**Table of electron affinity, minimum direct gap and ionisation energy for films that contain silicon**

Below are electron affinity, minimum direct gap and ionisation energy for 16 films that contain silicon. All numbers come from LDA calculations run in VASP 6.6.1. Geometries come from an earlier relaxation with PBEsol.

| crystal | crystal structure | film | electron affinity (eV) | minimum direct gap (eV) | ionisation energy (eV) |
|---|---|---|---|---|---|
| BaTlSiH(11-20) | P3m1 | 4.5 Å | 3.6 | 0.392 | 3.753 |
| SiGe(001) | Pmma | 22.2 Å, H-capped | 4.0 | 0.583 | 4.623 |
| SiSnC2(11-20) | R3m | 6.6 Å | 4.9 | 0.589 | 5.272 |
| Ge2SiN4(010) | P2_1/m | 4.5 Å | 5.7 | 0.620 | 6.268 |
| ZrSiC2(11-20) | R3m | 6.6 Å | 3.2 | 0.855 | 3.907 |
| ZnSiCS(11-20) | R3m | 9.9 Å | 4.2 | 1.192 | 5.221 |
| Si5Ge(100) | Imm2 | 5.8 Å, H-capped | 3.6 | 1.357 | 4.930 |
| MgSiN2(11-20) | P3m1 | 10.8 Å | 3.2 | 1.667 | 4.844 |
| SiGe2Sn(11-20) | R3m | 4.1 Å, H-capped | 3.3 | 1.932 | 5.089 |
| SiS2(110) | I-42d | 13.6 Å | 4.5 | 2.419 | 6.893 |
| Si2GeSn(11-20) | P3m1 | 4.0 Å, H-capped | 3.1 | 2.603 | 5.566 |
| Si2N2O(010) | Cmc2_1 | 5.5 Å | 4.1 | 2.733 | 6.648 |
| SiGeO4(110) | I4_1md | 8.6 Å | 5.9 | 2.905 | 8.799 |
| SiO2(110) | – | 11 Å, O at the surface | 4.8 | 3.638 | 8.429 |
| Y2Si2O7(110) | C2/m | 16.1 Å | 2.5 | 4.157 | 6.675 |
| ZrSiO4(001) | I4_1/a | 7.8 Å | 3.6 | 4.201 | 7.747 |

A larger minimum direct gap tends to come with a higher ionisation energy in this set. Compare MgSiN2(11-20) with SiSnC2(11-20). The minimum direct gap of MgSiN2(11-20) is 1.667 eV, that of SiSnC2(11-20) 0.589 eV, and yet the ionisation energy of MgSiN2(11-20) (4.844 eV) is lower than that of SiSnC2(11-20) (5.272 eV).